For 8 crystals that contain platinum I calculated the minimum direct gaps with LDA (VWN), using FLEUR MaX-R8.1. The results are in the table below. Structure relaxation was done earlier with PBE+D3(BJ), and I kept those structures here. Mean atomic masses are not from the calculations but from the formulas.

| crystal | structure | minimum direct gap (eV) | mean atomic mass (u) |
|---|---|---|---|
| TiPtS4 | P2/m | 0.3 | 61.86 |
| Zr2PtSnS8 | C2/m | 0.8 | 62.73 |
| ZrPtS4 | C2/m | 0.6 | 69.09 |
| ZrPtS4 | P3m1 | 1.1 | 69.09 |
| PtSnS4 | C2/m | 1.2 | 73.67 |
| Pt3SnS8 | P-3m1 | 0.2 | 80.04 |
| PtSnSe2S2 | Pm | 0.5 | 89.31 |
| PtSnSe2S2 | P2/m | 0.5 | 89.31 |

Of all entries, PtSnS4 has the largest minimum direct gap, at 1.2 eV, and Pt3SnS8 has the smallest, at 0.2 eV. I see no clear relation between minimum direct gap and mean atomic mass in this table.